The table below lists the Poisson's ratio, formation energy, transverse speed of sound and Young's modulus of 12 crystals of three elements, all calculated with PET-OMat-S in UPET.

| crystal | Poisson's ratio | formation energy (eV/atom) | transverse speed of sound (km/s) | Young's modulus (GPa) |
|---|---|---|---|---|
| ThBiTe (P4/nmm) | 0.316 | -0.896 | 1.658 | 72.2 |
| Sc3GeSn (Pm-3m) | 0.254 | -0.408 | 2.946 | 93.0 |
| NiCu3Ag2 (C2/m) | 0.362 | 0.140 | 2.027 | 105.8 |
| Al5As3P2 (R3m) | 0.257 | -0.530 | 3.667 | 106.8 |
| FePd6Sb (P4/mmm) | 0.349 | -0.242 | 2.151 | 135.1 |
| Ti5Al4Cu (P4/mmm) | 0.287 | -0.345 | 3.574 | 141.6 |
| CoPt7Si8 (Pm) | 0.342 | -0.652 | 2.326 | 167.4 |
| TiNbSi2 (Immm) | 0.303 | -0.452 | 3.601 | 179.7 |
| HfPtSi (half-Heusler) | 0.317 | -1.016 | 2.510 | 195.7 |
| FeSeS (P2_12_12) | 0.185 | -0.405 | 4.085 | 241.1 |
| Zr7HfC8 (C2/m) | 0.212 | -0.926 | 4.634 | 379.9 |
| CoIr2Ru3 (P-3m1) | 0.236 | 0.082 | 3.437 | 442.0 |

The values give no clear sign that the formation energy depends on the transverse speed of sound here. The formation energy ranges from -1.016 eV/atom for HfPtSi up to 0.140 eV/atom for NiCu3Ag2.